### Calculated density of states near the Fermi level, change in volume per atom and distance to the site's neighbours of point defects in crystals that contain oxygen

This table holds density of states near the Fermi level, change in volume per atom and distance to the site's neighbours of 9 point defects in crystals that contain oxygen, all worked out by calculation in the unnamed plane-wave code with r2SCAN.

```
crystal    crystal structure                                                               defect  DOS within 0.4 eV of the Fermi level (states/eV per atom)  change in volume (%)  mean distance to neighbours (Å)
Cd2SO                   Cmmm  Cl-doped, +0.5% biaxial strain in the (110) plane, cell of 32 atoms                                                        0.1                 0.772                             2.61
HfWO5                     Pm                                                                 5% N                                                        0.1                 1.353                             2.07
Ba2ZrNbO6             P4/mmm                                            N-doped, cell of 40 atoms                                                        0.2                 0.114                             1.99
Sr2Cu3O5                Cmmm                                           Ag-doped, cell of 40 atoms                                                        0.2                 1.409                             2.15
TiIrO4                  Cmmm                                                              12.5% N                                                        0.3                 0.915                             1.97
Ti2O3                   R-3c                                                              16.7% F                                                        0.3                 2.044                             2.26
MgCu2O3                 Pmmn                                                              8.33% F                                                        0.4                 2.040                             2.16
Hf6O                   P-31c                                            P-doped, cell of 42 atoms                                                        0.5                 2.155                             2.46
RuO2                  rutile                                                             12.5% Zr                                                        0.6                 3.080                             2.07
```

At the top of the range in change in volume per atom stands RuO2 with 12.5% Zr, with 3.080 %. At the bottom stands N-doped Ba2ZrNbO6, with 0.114 %. The density of states near the Fermi level and the change in volume per atom broadly rise together in this table. N-doped Ba2ZrNbO6 goes against this. Its density of states near the Fermi level is higher than that of HfWO5 with 5% N (0.2 states/eV per atom against 0.1 states/eV per atom), yet its change in volume per atom is smaller (0.114 % against 1.353 %).